Crystals of space group C222_1: Poisson's ratio and Debye temperature

For 7 crystals of space group C222_1, the table gives Poisson's ratio and Debye temperature as calculated with PET-OMat-S in UPET.

```
crystal     Poisson's ratio  elastic Debye temperature (K)
NaLiIn2Se4           0.3595                            151
NaLiGa2Se4           0.3299                            187
SnPb3C2              0.3083                            190
Ga2AgAsSeS           0.3078                            254
YGaSb2               0.2695                            245
Al3SbAsP             0.2653                            365
SnSiO4               0.0307                            285
```

Of all entries, NaLiIn2Se4 has the highest Poisson's ratio (0.3595) and SnSiO4 the lowest (0.0307). Crystals with a higher Debye temperature mostly have a lower Poisson's ratio.

Exceptions exist. For Ga2AgAsSeS, the Debye temperature is 254 K and the Poisson's ratio 0.3078, for YGaSb2 they are 245 K and 0.2695, so the Debye temperature of Ga2AgAsSeS is higher while its Poisson's ratio is higher. The 3 crystals that contain selenium have a mean Poisson's ratio of 0.3324, the others one of 0.2185.